Table of outward shift of the neighbours, defect formation energy and maximum shift of a host atom for zinc vacancies

The table below lists outward shift of the neighbours, defect formation energy and maximum shift of a host atom for 11 zinc vacancies. All values were calculated with PBEsol in the unnamed code.

\begin{tabular}{lrrrrr}
\hline
crystal & crystal structure & defect & mean outward shift of neighbours (Å) & defect formation energy (eV) & max. shift of a host atom (Å) \\
\hline
La2MgZn3Al4 & P-4m2 & Zn vacancy (4-fold site), cell of 29 atoms & 0.00 & 2.229 & 0.1 \\
ZnCuAgPt & Pmm2 & Zn vacancy, cell of 31 atoms & -0.03 & 1.379 & 0.1 \\
ZnAgPt2 & Pmmm & Zn vacancy, +1\% biaxial strain in the (100) plane, cell of 31 atoms & -0.03 & 2.660 & 0.1 \\
MgZnO2 & P4/mmm & Zn vacancy, cell of 31 atoms & 0.14 & 3.752 & 0.1 \\
Zn3TeSeS & P3m1 & Zn vacancy (next to 1 S and 3 Se), cell of 35 atoms & -0.10 & 2.845 & 0.2 \\
MgZn7O8 & Amm2 & Zn vacancy (site 2 of 4), cell of 31 atoms & 0.17 & 5.541 & 0.2 \\
ZnHgSeS & P3m1 & Zn vacancy (next to 3 S and 1 Se), cell of 31 atoms & -0.01 & 2.927 & 0.2 \\
Zn5Te3S2 & R3m & Zn vacancy (site 2 of 5), cell of 29 atoms & -0.26 & 1.675 & 0.3 \\
NaScZn4N4 & P2/m & Zn vacancy (4-fold site), cell of 29 atoms & 0.15 & 2.285 & 0.3 \\
ZnAl3C3 & R3m & Zn vacancy, cell of 27 atoms & 0.12 & 3.046 & 0.5 \\
K4ZnP2 & R-3m & Zn vacancy, +1\% biaxial strain in the (0001) plane, cell of 27 atoms & -1.01 & 1.848 & 1.0 \\
\hline
\end{tabular}

The outward shift of the neighbours of the Zn vacancy in MgZn7O8 is the largest here, 0.17 Å. The outward shift of the neighbours of the Zn vacancy in K4ZnP2 is the smallest, -1.01 Å. Crystals with a higher defect formation energy mostly have a larger outward shift of the neighbours as well. It is a tendency, not a strict rule. The Zn vacancy in Zn3TeSeS and the Zn vacancy in La2MgZn3Al4 go against this. The Zn vacancy in Zn3TeSeS has the higher defect formation energy, 2.845 eV against 2.229 eV. Yet its outward shift of the neighbours is smaller, -0.10 Å against 0.00 Å. A further case is the Zn vacancy in ZnHgSeS next to the Zn vacancy in NaScZn4N4. The defect formation energy is 2.927 eV for the Zn vacancy in ZnHgSeS and 2.285 eV for the Zn vacancy in NaScZn4N4, which makes it higher for the Zn vacancy in ZnHgSeS. The outward shift of the neighbours of the Zn vacancy in ZnHgSeS, at -0.01 Å, is still smaller than that of the Zn vacancy in NaScZn4N4, at 0.15 Å.